Minimum optical phonon frequency, shear modulus and volume per atom of crystals that contain ruthenium

Calculations with SevenNet-0, run in SevenNet, supply the minimum optical phonon frequency, shear modulus and volume per atom of the 7 crystals that contain ruthenium in the table. The mean atomic mass does not come from the calculations but follows directly from the formula.

| crystal | min. optical phonon at Γ (cm⁻¹) | shear modulus (GPa) | mean atomic mass (u) | volume per atom (Å³) |
|---|---|---|---|---|
| TaRhRu2 (P4/mmm) | 30.3 | 40.2 | 121.5 | 14.87 |
| AgRh2Ru (P3m1) | 50.7 | 43.4 | 103.7 | 15.07 |
| Pd4PtRuSi3 (Pm) | 36.2 | 22.5 | 89.6 | 14.49 |
| FeRu (R-3m) | 53.0 | 40.9 | 78.5 | 12.16 |
| Fe2Ru (Fmmm) | 74.2 | 50.9 | 70.9 | 12.04 |
| ZrRuPb2O6 (C2/m) | 21.2 | 56.6 | 70.3 | 13.57 |
| NiRu3Si4 (Pm) | 98.5 | 58.4 | 59.3 | 13.43 |

A higher shear modulus usually goes with a lower mean atomic mass, although the trend is not strict. Compare TaRhRu2 with Pd4PtRuSi3: the shear modulus of TaRhRu2, 40.2 GPa, exceeds that of Pd4PtRuSi3, 22.5 GPa, yet the mean atomic mass of TaRhRu2, 121.5 u, is higher than the 89.6 u of Pd4PtRuSi3. TaRhRu2 and FeRu have nearly the same shear modulus, 40.2 GPa and 40.9 GPa, but their mean atomic mass differs clearly: 121.5 u against 78.5 u. Of all entries, NiRu3Si4 shows the highest shear modulus (58.4 GPa), while Pd4PtRuSi3 shows the lowest (22.5 GPa).